Below are 17 crystals of two elements. Their mean nearest-neighbour distance and density were calculated with r2SCAN+rVV10. The program was the unnamed code. Note the difference between the columns. The mean atomic mass follows from the formula, not from the calculations.

```
crystal  structure  mean nearest-neighbour distance (Å)  mean atomic mass (u)  density (g/cm³)
TaIr5         C2/m                                 2.72                190.34           21.707
ZrPt     CsCl type                                 2.89                143.15           12.858
TaCo5         C2/m                                 2.44                 79.27           11.322
CuPd     CsCl type                                 2.57                 84.98           10.814
PbO           Pbcm                                 2.23                111.60            9.645
Mo2N         P-31m                                 2.06                 68.64            9.408
Bi2Te3        R-3m                                 3.10                160.15            7.608
WS2            R3m                                 2.41                 82.65            7.576
Al3Pt     P6_3/mmc                                 2.51                 69.01            7.312
NiSe2         Pbca                                 2.44                 72.21            7.050
InTe        I4/mmm                                 2.89                121.21            6.813
Ge2Te         Cmcm                                 2.51                 90.95            5.438
BiBr3       P2_1/c                                 2.87                112.17            5.279
FeS         P4/nmm                                 2.15                 43.95            4.628
NbS2          Cmcm                                 2.47                 52.34            4.392
SiO2        rutile                                 1.76                 20.03            4.289
Sc2O3         C2/m                                 2.03                 27.58            3.837
```

The mean atomic mass and the mean nearest-neighbour distance tend to rise together. There may be exceptions. Compare PbO with Al3Pt. PbO has a mean atomic mass of 111.60 u, Al3Pt one of 69.01 u. Still, PbO has a smaller mean nearest-neighbour distance, with 2.23 Å against 2.51 Å. The mean atomic mass of PbO is 111.60 u, close to the 112.17 u of BiBr3. Yet the mean nearest-neighbour distance of PbO is 2.23 Å, while that of BiBr3 is 2.87 Å. The largest mean nearest-neighbour distance in the table belongs to Bi2Te3, at 3.10 Å. The smallest belongs to SiO2, at 1.76 Å.